**Table of density of states near the Fermi level and formation energy for crystals that contain nickel**

Below are 11 crystals that contain nickel. We calculated their density of states near the Fermi level and formation energy with PBE, using GPAW. The mean atomic mass is taken from the formula. It is not a result of the calculations.

| crystal | DOS within 0.2 eV of the Fermi level (states/eV per atom) | mean atomic mass (u) | formation energy (eV/atom) |
|---|---|---|---|
| Al3Ni2 (P-3m1) | 0.266 | 39.7 | −0.6152 |
| NiPt4Si5 (P3m1) | 0.371 | 97.9 | −0.4600 |
| NiRuSiGe (P2_1/m) | 0.376 | 65.1 | −0.3994 |
| Al2NiCu (Imm2) | 0.396 | 44.1 | −0.3098 |
| Al3CoNiAg (P3m1) | 0.458 | 51.1 | −0.3380 |
| Ga2Ni3Sb2 (C2/m) | 0.466 | 79.9 | −0.2421 |
| AlNi3Bi (P-6m2) | 0.620 | 82.4 | −0.0042 |
| GaNi6Bi (Pmm2) | 0.798 | 78.9 | −0.0467 |
| NiAs (zinc blende) | 0.834 | 66.8 | 0.0460 |
| Fe2Co2NiPd3 (P2/m) | 0.885 | 75.9 | 0.0072 |
| Co2NiIr (Pmm2) | 1.062 | 92.2 | 0.0142 |

Compare the formation energy and density of states near the Fermi level columns. Mostly, where the formation energy is higher, the density of states near the Fermi level is higher too. The trend is not strict. For Al2NiCu the formation energy is −0.3098 eV/atom, for Al3CoNiAg it is −0.3380 eV/atom. So Al2NiCu has the higher formation energy. But the density of states near the Fermi level of Al2NiCu (0.396 states/eV per atom) is lower than that of Al3CoNiAg (0.458 states/eV per atom).

The density of states near the Fermi level spans from 0.266 states/eV per atom for Al3Ni2 to 1.062 states/eV per atom for Co2NiIr. Take the 3 crystals that contain cobalt. On average, their density of states near the Fermi level is 0.802 states/eV per atom. The other crystals average 0.516 states/eV per atom.